# Calculated surface energy and electron affinity for films that contain aluminium

This table holds surface energy and electron affinity of 16 films that contain aluminium. Each value is a PBE result from Quantum ESPRESSO.

<table>
<tr><th>crystal</th><th>crystal structure</th><th>film</th><th>surface energy (J/m²)</th><th>electron affinity (eV)</th></tr>
<tr><td>AlN(110)</td><td>zinc blende</td><td>4.7 Å</td><td>2.3</td><td>3.56</td></tr>
<tr><td>YAl3N4(100)</td><td>C2/m</td><td>4.9 Å</td><td>2.2</td><td>3.41</td></tr>
<tr><td>AlGa2N3(11-20)</td><td>P3m1</td><td>9.5 Å</td><td>1.9</td><td>3.93</td></tr>
<tr><td>Al2InN3(11-20)</td><td>P3m1</td><td>4.9 Å</td><td>1.7</td><td>4.21</td></tr>
<tr><td>Al2Ga3P5(100)</td><td>I-4m2</td><td>5.8 Å</td><td>0.9</td><td>5.02</td></tr>
<tr><td>Al2AsP(11-20)</td><td>R3m</td><td>9.9 Å</td><td>0.8</td><td>4.57</td></tr>
<tr><td>Al3GaAs3P(010)</td><td>Cm</td><td>6.0 Å</td><td>0.8</td><td>4.98</td></tr>
<tr><td>TaAlO4(110)</td><td>C2/m</td><td>3.6 Å</td><td>0.7</td><td>3.10</td></tr>
<tr><td>AlGa2As2P(11-20)</td><td>P3m1</td><td>6.0 Å</td><td>0.7</td><td>4.84</td></tr>
<tr><td>AlIn3P4(010)</td><td>Cm</td><td>8.3 Å</td><td>0.6</td><td>3.92</td></tr>
<tr><td>AlGaInAs3(010)</td><td>Cm</td><td>6.2 Å</td><td>0.6</td><td>4.63</td></tr>
<tr><td>Al3Ga2Sb5(11-20)</td><td>R3m</td><td>6.6 Å</td><td>0.5</td><td>4.69</td></tr>
<tr><td>AlGa4As5(11-20)</td><td>R3m</td><td>4.1 Å</td><td>0.5</td><td>3.65</td></tr>
<tr><td>Al2Ga3Sb2As3(100)</td><td>I-4m2</td><td>4.2 Å</td><td>0.4</td><td>3.99</td></tr>
<tr><td>AlCuS2(110)</td><td>I-42d</td><td>3.8 Å</td><td>0.4</td><td>3.31</td></tr>
<tr><td>AlGaPN(11-20)</td><td>P3m1</td><td>8.9 Å</td><td>0.3</td><td>4.57</td></tr>
</table>

Al2Ga3P5(100) has the largest electron affinity in the table, 5.02 eV. TaAlO4(110) has the smallest, 3.10 eV. Across these crystals, electron affinity does not follow surface energy in any clear way. Averaged over the 6 crystals that contain phosphorus, the electron affinity comes to 4.65 eV. Over the others it comes to 3.85 eV.